## Films that contain silicon: minimum direct gap, electron affinity and ionisation energy

The table lists the minimum direct gap, electron affinity and ionisation energy of 7 films that contain silicon, calculated with WC in SIESTA 5.4.2. The calculations used structures previously relaxed with PBEsol.

| crystal | crystal structure | film | minimum direct gap (eV) | electron affinity (eV) | ionisation energy (eV) |
|---|---|---|---|---|---|
| LiSiNO(100) | Pca2_1 | 13.0 Å | 3.8 | 2.4 | 6.04 |
| SiC(110) | zinc blende | 10.8 Å, H-capped | 1.8 | 3.4 | 5.10 |
| MgSiAs2(110) | I-42d | 10.5 Å | 0.9 | 4.2 | 5.09 |
| SiGeO4(110) | C222_1 | 5.0 Å | 4.2 | 4.3 | 8.49 |
| SiGe2Br(001) | – | 10 Å, H-capped, Br at the surface | 0.7 | 4.4 | 5.11 |
| TiPdSi2(010) | Pmc2_1 | 4.8 Å | 0.2 | 4.4 | 4.64 |
| SiGe2Cl(001) | – | 10 Å, H-capped, Cl at the surface | 0.7 | 4.9 | 5.57 |

Where the ionisation energy is higher, the minimum direct gap is usually larger as well. SiGe2Cl(001) and SiC(110) run against this tendency: SiGe2Cl(001) has the higher ionisation energy (5.57 eV against 5.10 eV), yet its minimum direct gap is smaller (0.7 eV against 1.8 eV). The minimum direct gap ranges from 0.2 eV for TiPdSi2(010) to 4.2 eV for SiGeO4(110).